Calculated surface energy, work function and mean nearest-neighbour distance of films that contain copper

The table below gives the calculated surface energy, work function and mean nearest-neighbour distance of 12 films that contain copper, obtained with LDA in CP2K 2026.2.

| crystal | crystal structure | film | surface energy (J/m²) | work function (eV) | mean nearest-neighbour distance (Å) |
|---|---|---|---|---|---|
| CuSe2(001) | Pa-3 | 6.0 Å | 0.4 | 5.34 | 2.41 |
| Al4Cu(110) | I4/mmm | 8.0 Å | 1.2 | 4.50 | 2.61 |
| Cu2GeSe3(010) | Imm2 | 5.8 Å | 0.5 | 4.97 | 2.31 |
| Cu2Sn3(0001) | P6_3/mmc | 12.6 Å | 0.8 | 4.43 | 2.60 |
| CuAg2Sn(100) | Pmn2_1 | 4.6 Å | 1.0 | 4.75 | 2.71 |
| Ni2Cu3(001) | C2/m | 7.9 Å | 3.0 | 4.84 | 2.38 |
| ZnNi2Cu(110) | Heusler | 8.0 Å | 2.2 | 5.10 | 2.39 |
| NiCuSb2(10-10) | P-3m1 | 14.0 Å | 0.9 | 4.66 | 2.51 |
| Al2NiCu(110) | P4/mmm | 4.1 Å | 1.6 | 4.85 | 2.43 |
| LaGa3Cu(100) | I4mm | 6.4 Å | 1.3 | 4.11 | 2.57 |
| TiAl2Cu(100) | Pmn2_1 | 4.1 Å | 1.8 | 4.48 | 2.48 |
| TiCu2(001) | Cmcm | 8.7 Å | 2.0 | 4.82 | 2.52 |

- The work function ranges from 4.11 eV for LaGa3Cu(100) to 5.34 eV for CuSe2(001).
- Crystals with a larger mean nearest-neighbour distance tend to have a smaller work function.
- Compare CuAg2Sn(100) and LaGa3Cu(100): 2.71 Å against 2.57 Å for the mean nearest-neighbour distance, but 4.75 eV against 4.11 eV for the work function, so the work function of CuAg2Sn(100) is larger despite its larger mean nearest-neighbour distance.